Table of transverse speed of sound, elastic constant C13 and Grüneisen parameter: crystals that contain gallium

The transverse speed of sound, elastic constant C13 and Grüneisen parameter of 7 crystals that contain gallium were computed in UPET 0.3.1 at the PET-OMAD-S level and are listed here.

```
crystal           transverse speed of sound (km/s)  C13 (GPa)  Grüneisen parameter at 300 K
AlGa3Sb4 (R3m)                                2.27       24.6                          0.73
Ga2CdSe4 (I-4)                                1.93       29.4                          0.62
Al2GaP3 (P3m1)                                3.83       43.4                          0.45
GaAlAs2 (P-4m2)                               2.86       49.0                          0.59
GaAl3As4 (I-42m)                              3.00       50.2                          0.48
NbGa3 (I4/mmm)                                2.92       53.5                          2.31
Ti3Ga (P6_3/mmc)                              3.20       74.2                          0.15
```

The highest transverse speed of sound in the table belongs to Al2GaP3, at 3.83 km/s, and the lowest to Ga2CdSe4, at 1.93 km/s. Where the transverse speed of sound is higher, the Grüneisen parameter is usually smaller. Compare NbGa3 with Ga2CdSe4: the transverse speed of sound is 2.92 km/s against 1.93 km/s, while the Grüneisen parameter is 2.31 against 0.62, so NbGa3 has the larger Grüneisen parameter despite the higher transverse speed of sound.